# Lattice parameter a, net spin moment per atom and lattice parameter b of crystals of space group Imm2 that contain oxygen

Listed here are 6 crystals of space group Imm2 that contain oxygen together with their lattice parameter a, net spin moment per atom and lattice parameter b. The values come from LDA calculations run in the unnamed plane-wave code.

```
crystal    a (Å)  net moment per atom (μB)  b (Å)
BaRu2PbO6   5.55                      0.22   7.76
BaCaRu2O6   5.51                      0.12   7.66
ZrTiV2O8    6.42                      0.17   6.51
TiNbV2O8    6.45                      0.24   6.49
HfTiV2O8    6.42                      0.17   6.50
BaSrRu2O6   5.51                      0.23   7.78
```

In most cases, a crystal whose lattice parameter a is larger has a smaller lattice parameter b. Compare BaRu2PbO6 with BaCaRu2O6: the lattice parameter a is 5.55 Å for BaRu2PbO6 and 5.51 Å for BaCaRu2O6, so BaRu2PbO6 has the larger lattice parameter a. Its lattice parameter b, however, is larger, 7.76 Å against 7.66 Å. Taking only the 3 crystals that contain vanadium, the lattice parameter a averages 6.43 Å. The remaining crystals average 5.52 Å.